The table lists the degree of spin polarisation near the Fermi level, density of states near the Fermi level and density of 6 crystals of space group R3m. All values were calculated with PBEsol in VASP.

| crystal | degree of spin polarisation (%) | DOS within 0.2 eV of the Fermi level (states/eV per atom) | density (g/cm³) |
|---|---|---|---|
| CoNiPt2 | 54.72 | 1.16 | 16.14 |
| CoCu2Ag2 | 52.41 | 0.62 | 9.92 |
| MnNi2Pd | 4.18 | 1.72 | 9.84 |
| V2Ga2Fe3Co | 67.28 | 0.69 | 8.60 |
| Co3Sn2SeS | 35.95 | 0.52 | 8.05 |
| MnHgSeS | 25.33 | 0.43 | 7.55 |

CoNiPt2 has the highest density in the table, at 16.14 g/cm³. MnHgSeS has the lowest, at 7.55 g/cm³. The density tends to follow the density of states near the Fermi level. It is mostly higher where the density of states near the Fermi level is higher. MnNi2Pd is an exception. Its density of states near the Fermi level is higher than that of CoNiPt2, 1.72 states/eV per atom against 1.16 states/eV per atom. Yet its density is lower, 9.84 g/cm³ against 16.14 g/cm³.